Results for crystals that contain lithium: transverse speed of sound, elastic constant C12 and formation energy

This entry records the transverse speed of sound, elastic constant C12 and formation energy of 15 crystals that contain lithium. The values came from PET-OMat-S calculations run in UPET 0.3.1.

```
crystal	structure	transverse speed of sound (km/s)	C12 (GPa)	formation energy (eV/atom)
LiYS2	R-3m	2.897	31.61	-1.88
Li6MnCl8	Fm-3m	2.736	18.08	-1.83
LiTiS2	R-3m	3.606	22.83	-1.42
SrLi4Se2I2	P4/mmm	1.810	14.75	-1.37
Li2TiCoAs2	P-4m2	2.475	50.20	-0.66
LiIn	CsCl type	1.914	23.36	-0.31
Li2InPb	Heusler	1.491	23.79	-0.27
LiNdMgHg	F-43m	1.219	36.22	-0.25
Li18Si3Pb5	P3m1	1.966	27.85	-0.25
LiFe3Co3SiGe3	R3m	3.192	109.88	-0.23
Li4Pt	Im-3m	1.971	21.79	-0.22
Li6CoSn2	P-62m	2.253	19.75	-0.08
Li3Cu	Cu3Au type	1.750	19.15	0.01
Li2TiAl	Heusler	3.977	41.08	0.07
NaLi6Sc	R-3m	2.001	13.82	0.14
```

The highest formation energy in the table was found for NaLi6Sc, at 0.14 eV/atom. The lowest formation energy was that of LiYS2, at -1.88 eV/atom. No clear relation between the formation energy and the transverse speed of sound was seen in this table.